# Calculated Debye temperature, shear modulus and volume per atom of crystals that contain sodium

The table covers 15 crystals that contain sodium. Each row gives the Debye temperature, shear modulus and volume per atom as calculated with PBEsol in the unnamed plane-wave code.

| crystal | elastic Debye temperature (K) | shear modulus (GPa) | volume per atom (Å³) |
|---|---|---|---|
| NaLi2Sc3N3Cl3 (Cm) | 469 | 36 | 14.7 |
| KNaLi6Pb2O8 (P1) | 361 | 31 | 12.0 |
| KNaSb2O6 (R3) | 356 | 32 | 14.6 |
| Na3CrF6 (P-31c) | 348 | 18 | 13.6 |
| Na2PdC2 (P-3m1) | 328 | 22 | 17.9 |
| Na2SnO2 (P2_12_12_1) | 314 | 23 | 16.4 |
| Na6MnCl8 (Fm-3m) | 278 | 13 | 23.1 |
| Na2Mg2SbP (Cm) | 259 | 14 | 27.9 |
| Na3P (ReO3 type) | 246 | 7 | 40.7 |
| NaSbSe2 (R-3m) | 243 | 23 | 25.3 |
| NaLiAg2Cl4 (Pmm2) | 215 | 12 | 19.9 |
| NaAgCl2 (Pmmn) | 205 | 11 | 21.0 |
| Na2SrCdSb2 (Pmc2_1) | 196 | 15 | 28.7 |
| NaSbTe2 (R-3m) | 191 | 18 | 30.9 |
| KNaAlGaTe4 (I222) | 179 | 13 | 29.5 |

KNaAlGaTe4 sits at the low end with a Debye temperature of 179 K, and NaLi2Sc3N3Cl3 at the high end with 469 K. The volume per atom and the Debye temperature tend to move in opposite directions in this table. An exception to this is Na2Mg2SbP compared with NaLiAg2Cl4. Its volume per atom is larger (27.9 Å³ against 19.9 Å³), and still its Debye temperature (259 K) is higher than that of NaLiAg2Cl4 (215 K). Averaged over the 3 entries that contain lithium, the Debye temperature is 348 K. The remaining crystals average 262 K.